For 8 crystals of space group Cmmm that contain nitrogen, the densities of states near the Fermi level were calculated with PBEsol using FLEUR, and the results are collected in the following table. Unlike the other columns, the mean atomic mass is not calculated but is fixed by the chemical formula.

```
crystal,DOS within 0.2 eV of the Fermi level (states/eV per atom),mean atomic mass (u)
Mn2Zn2N,0.74,50.93
Zr3TiN4,0.39,47.20
ZrHf3N4,0.32,85.34
Zr3HfN4,0.32,63.52
Mn2Fe2N,1.27,47.11
Hf4CN3,0.24,96.00
ZrHf2NbN4,0.36,74.64
Zr2HfNbN4,0.37,63.73
```

A higher mean atomic mass usually goes together with a lower density of states near the Fermi level in this table. The comparison of ZrHf2NbN4 with Zr3HfN4 runs against this pattern. Although ZrHf2NbN4 has a higher mean atomic mass (74.64 u versus 63.52 u), its density of states near the Fermi level of 0.36 states/eV per atom is higher than that of Zr3HfN4 (0.32 states/eV per atom). Although Zr3TiN4 and Mn2Fe2N are almost equal in mean atomic mass, at 47.20 u and 47.11 u, their density of states near the Fermi level differs markedly: 0.39 states/eV per atom against 1.27 states/eV per atom.